Computed volume per atom, formation energy and density for crystals of three elements

Calculated volume per atom, formation energy and density for 6 crystals of three elements follow. Method: PBE, program: VASP. Atomic masses were taken from the formulas. They are not calculation output.

```
crystal      structure  mean atomic mass (u)  volume per atom (Å³)  formation energy (eV/atom)  density (g/cm³)
MnAuSb    half-Heusler                 124.6                 22.31                      0.0375            9.269
Hg3SeS2             Cm                 124.1                 28.29                     -0.1422            7.288
In7Ag4Sb           R3m                 113.1                 25.60                     -0.0201            7.333
MgCu4Sn          F-43m                  66.2                 14.83                     -0.1283            7.410
TiNbAl6         P4/mmm                  37.8                 15.96                     -0.4150            3.936
CaMgO2            Imma                  24.1                 11.99                     -2.7250            3.337
```

The table shows a tendency for density to follow formation energy. Crystals with a higher formation energy mostly have a higher density. In7Ag4Sb and MgCu4Sn break the pattern. Formation energy: -0.0201 eV/atom for In7Ag4Sb, -0.1283 eV/atom for MgCu4Sn. Density: 7.333 g/cm³ for In7Ag4Sb, 7.410 g/cm³ for MgCu4Sn, so the density of In7Ag4Sb is lower. Of all entries, MnAuSb shows the highest formation energy (0.0375 eV/atom) and CaMgO2 the lowest (-2.7250 eV/atom).